# Poisson's ratio, bulk modulus and Debye temperature of crystals of space group Pm-3m: calculated values

The Poisson's ratio, bulk modulus and Debye temperature of 11 crystals of space group Pm-3m were obtained from PBEsol calculations performed with VASP 6.6.1 and are collected in the table.

```
crystal,Poisson's ratio,bulk modulus (GPa),elastic Debye temperature (K)
K8Se3S,0.2854,18,202
Na3AgO,0.2397,31,299
SrCa3Te4,0.2440,39,237
SnPb3Se4,0.2700,55,212
Mg8Si3Ge,0.1879,56,519
CdPb3Se4,0.2852,56,207
Sc4Bi3Sb,0.2835,66,237
La3PbS4,0.3016,80,275
Ca3PbF8,0.3161,84,378
Y3PbS4,0.2891,88,325
KB6,0.2024,138,992
```

Among the crystals listed, the bulk modulus is highest for KB6, at 138 GPa, and lowest for K8Se3S, at 18 GPa. A tendency is observed for the Debye temperature to be higher where the bulk modulus is higher. Not every pair fits. For CdPb3Se4 the bulk modulus is 56 GPa and the Debye temperature is 207 K. For Na3AgO they are 31 GPa and 299 K. The Debye temperature of CdPb3Se4 is lower, although its bulk modulus is higher. A further exception is observed for La3PbS4 and Mg8Si3Ge: the bulk modulus of La3PbS4 is higher (80 GPa against 56 GPa), but its Debye temperature is lower than that of Mg8Si3Ge (275 K against 519 K). When the crystals are divided according to whether they contain selenium, mean bulk moduli of 43 GPa (for the 3 that do) and 73 GPa (for the others) are found.